We calculated the mean nearest-neighbour distance, lattice parameter c and band gap of 7 crystals of space group Cm that contain nitrogen with LDA in GPAW and list the results below. The mean atomic mass is not a calculated result but follows directly from the chemical formula.

```
crystal    mean nearest-neighbour distance (Å)  c (Å)  band gap (eV)  mean atomic mass (u)
B2PN                                    1.6805   5.00            1.0                 16.65
ZrHfTi2N4                               2.1277   5.34            0.0                 52.68
ScGaN2                                  1.9781   6.08            1.9                 35.67
InAlN2                                  1.9439   5.71            1.4                 42.45
GaB3AsN3                                1.5593   5.09            0.3                 27.39
ScGa3N4                                 1.9666   5.66            2.3                 38.77
B4P3N                                   1.7672   5.23            0.4                 18.77
```

Ordered by mean atomic mass, the crystals fall roughly into the same order of mean nearest-neighbour distance. The trend does not hold for InAlN2 relative to ScGaN2. The mean atomic mass is higher for InAlN2 (42.45 u) than for ScGaN2 (35.67 u), while the mean nearest-neighbour distance is smaller for InAlN2 (1.9439 Å) than for ScGaN2 (1.9781 Å). Among these crystals, the mean nearest-neighbour distance is largest for ZrHfTi2N4 (2.1277 Å) and smallest for GaB3AsN3 (1.5593 Å).